### On the density, volume per atom and band gap of crystals of space group C2/c that contain oxygen

Here we turn to 8 crystals of space group C2/c that contain oxygen. Their density, volume per atom and band gap, as listed in the table, come from calculations with PBEsol performed in the unnamed plane-wave code.

```
crystal	density (g/cm³)	volume per atom (Å³)	band gap (eV)
LiCo2O3	5.8	8.3	0.00
LiZn2O3	5.6	9.1	0.00
MgZnO2	5.3	9.5	2.19
V2O5	4.3	10.1	1.32
Ta2O5	8.8	12.0	3.16
Nb2O5	5.3	12.0	2.60
LuBiO4	9.8	12.6	0.50
TiO2	2.7	16.4	3.59
```

No crystal in the table exceeds TiO2 in volume per atom (16.4 Å³), and none falls below LiCo2O3 (8.3 Å³). Broadly speaking, band gap and volume per atom move together: the crystals whose band gap is larger mostly show a larger volume per atom. A comparison of MgZnO2 with LuBiO4 runs the other way. With 2.19 eV against 0.50 eV, the band gap of MgZnO2 is larger, while its volume per atom, 9.5 Å³ against 12.6 Å³, is smaller.